The following table contains calculated outward shift of the neighbours, maximum shift of a host atom and maximum atomic spin moment for 10 point defects in crystals that contain manganese. All calculations used PBEsol and were run in VASP.

```
crystal     crystal structure                                                       defect  mean outward shift of neighbours (Å)  max. shift of a host atom (Å)  max. spin moment of an atom (μB)
MnZnTe2                   R3m                          Te-on-Mn antisite, cell of 28 atoms                                  0.28                            1.3                             4.180
Mn2ZnTe3                P-3m1  Mn-on-Te antisite (next to 3 Mn and 3 Zn), cell of 24 atoms                                 -0.87                            1.1                             3.806
NaMnO2                    P-1                                 Mn vacancy, cell of 23 atoms                                  0.16                            0.7                             3.408
KMnAs                  P4/nmm                                  K vacancy, cell of 23 atoms                                 -0.03                            0.1                             3.467
Mn2SeS                   R-3m                           Se-on-S antisite, cell of 28 atoms                                  0.11                            0.1                             4.007
Mn2SO                    R-3m                                  O vacancy, cell of 27 atoms                                 -0.10                            0.1                             3.848
MnNiO3                    R-3                                  O vacancy, cell of 39 atoms                                  0.00                            0.1                             3.050
MnNiSb           half-Heusler                                 Ni vacancy, cell of 23 atoms                                 -0.06                            0.1                             3.677
Li2MgMn3O8               R-3m                                 Li vacancy, cell of 27 atoms                                  0.04                            0.1                             2.718
MgMnO2                   C2/m                          Mn-on-Mg antisite, cell of 32 atoms                                  0.05                            0.1                             4.361
```

The Mn-on-Mg antisite in MgMnO2 shows the largest maximum atomic spin moment of all entries, 4.361 μB. At the other end of the range lies the Li vacancy in Li2MgMn3O8, with 2.718 μB. The data do not reveal any clear connection between the maximum atomic spin moment and the maximum shift of a host atom. A similar maximum atomic spin moment does not imply a similar maximum shift of a host atom: the Mn vacancy in NaMnO2 and the K vacancy in KMnAs have a maximum atomic spin moment of 3.408 μB and 3.467 μB respectively, whereas their maximum shifts of a host atom are 0.7 Å and 0.1 Å.